## Table of work function, surface energy and density of states near the Fermi level for films that contain nitrogen

Below are calculated values of work function, surface energy and density of states near the Fermi level for 12 films that contain nitrogen. All calculations used PBEsol in GPAW.

| crystal | crystal structure | film | work function (eV) | surface energy (J/m²) | DOS within 0.2 eV of the Fermi level (states/eV per atom) |
|---|---|---|---|---|---|
| Hf4CN2(100) | I-4m2 | 6.8 Å | 3.03 | 1.77 | 0.37 |
| WN(11-20) | wurtzite | 4.3 Å | 3.82 | 1.92 | 0.28 |
| Zr2HfN3(001) | Immm | 4.8 Å | 3.20 | 2.94 | 0.62 |
| Ti2NbCN2(001) | Immm | 4.6 Å | 3.11 | 2.79 | 0.44 |
| ZrHfNbN3(010) | Imm2 | 6.7 Å | 2.44 | 1.65 | 0.35 |
| TiMoN2(11-20) | P-6m2 | 7.1 Å | 4.07 | 2.94 | 0.65 |
| NbVN2(11-20) | P3m1 | 9.2 Å | 3.88 | 1.69 | 0.73 |
| Hf4CN(100) | Cmmm | 7.5 Å | 3.68 | 2.63 | 0.80 |
| B3PN2(11-20) | P3m1 | 8.3 Å | 4.60 | 0.58 | 0.04 |
| TiCrN2(110) | P4/mmm | 4.2 Å | 3.34 | 1.34 | 0.51 |
| Zr4CN3(010) | C2/m | 6.5 Å | 3.16 | 3.11 | 0.47 |
| ZrCrN2(110) | P4/mmm | 6.6 Å | 3.01 | 1.37 | 0.30 |

For these crystals, the work function is not a useful indicator of the density of states near the Fermi level.